## Comparing transverse speed of sound, density and volume per atom in crystals that contain bismuth

We calculated the transverse speed of sound, density and volume per atom of 9 crystals that contain bismuth with SevenNet-0+D3(BJ), using SevenNet 0.13.0. The results are shown in the table below. The mean atomic mass is given for reference. It follows from the formula and is not something the calculations produce.

| crystal | structure | mean atomic mass (u) | transverse speed of sound (km/s) | density (g/cm³) | volume per atom (Å³) |
|---|---|---|---|---|---|
| NaSn2BiO6 | P4/mmm | 57 | 3.3 | 7.05 | 13.314 |
| Bi3AsO7 | P-1 | 74 | 2.1 | 8.69 | 14.133 |
| Sc3BiO6 | R3 | 44 | 3.2 | 5.78 | 12.626 |
| In3BiO6 | R3 | 65 | 2.4 | 7.81 | 13.811 |
| Al4BiSb3 | P-4m2 | 85 | 1.9 | 4.74 | 29.899 |
| In4BiSb3 | P-4m2 | 129 | 1.4 | 5.98 | 35.883 |
| ScGa2BiO6 | R3 | 49 | 3.0 | 7.09 | 11.462 |
| InCdBiTe | R3m | 141 | 1.1 | 6.38 | 36.701 |
| Y2Cu3BiO6 | C2/m | 56 | 1.8 | 5.84 | 15.964 |

Among these crystals, the transverse speed of sound is highest for NaSn2BiO6, where it reaches 3.3 km/s. It is lowest for InCdBiTe, at 1.1 km/s. There is a tendency in the table: where the transverse speed of sound is higher, the volume per atom is usually smaller. It is a tendency, not a strict law, so some crystals may not follow it.

One exception is given by NaSn2BiO6 and ScGa2BiO6, with values of transverse speed of sound of 3.3 km/s and 3.0 km/s and values of volume per atom of 13.314 Å³ and 11.462 Å³. Here the crystal with the higher transverse speed of sound, NaSn2BiO6, has the larger volume per atom. On average, the transverse speed of sound is 2.6 km/s for the 6 crystals that contain oxygen and 1.5 km/s for all the others.